Crystals that contain palladium, magnetocrystalline anisotropy energies

Table of magnetocrystalline anisotropy energies, calculated with PBEsol in VASP, covering 10 crystals that contain palladium. Unlike the other columns, the mean atomic mass follows from the formula alone.

\begin{tabular}{lrrr}
\hline
crystal & structure & mean atomic mass (u) & magnetic anisotropy, positive for an easy axis (meV/atom) \\
\hline
CrPdPt2 & P4/mmm & 137.14 & -0.9805 \\
MnPd7 & Cmmm & 99.98 & -0.0067 \\
Ti2MnAl2FePd2 & P-4m2 & 59.17 & -0.0017 \\
CrPd3 & Cu3Au type & 92.81 & 0.0000 \\
MnInPd2 & Heusler & 95.65 & 0.0000 \\
CoPd & Pmma & 82.68 & 0.0066 \\
Mn4Co3Pd & P4/mmm & 62.87 & 0.0287 \\
CoPd & R-3m & 82.68 & 0.1510 \\
Cr2Pd5Pt & I4/mmm & 103.90 & 0.3488 \\
Co2PdPt & Pmmm & 104.84 & 0.4283 \\
\hline
\end{tabular}

Plotted against the magnetocrystalline anisotropy energy, the mean atomic mass would show no clear pattern for these entries. Of all entries, Co2PdPt shows the highest magnetocrystalline anisotropy energy (0.4283 meV/atom) and CrPdPt2 the lowest (−0.9805 meV/atom).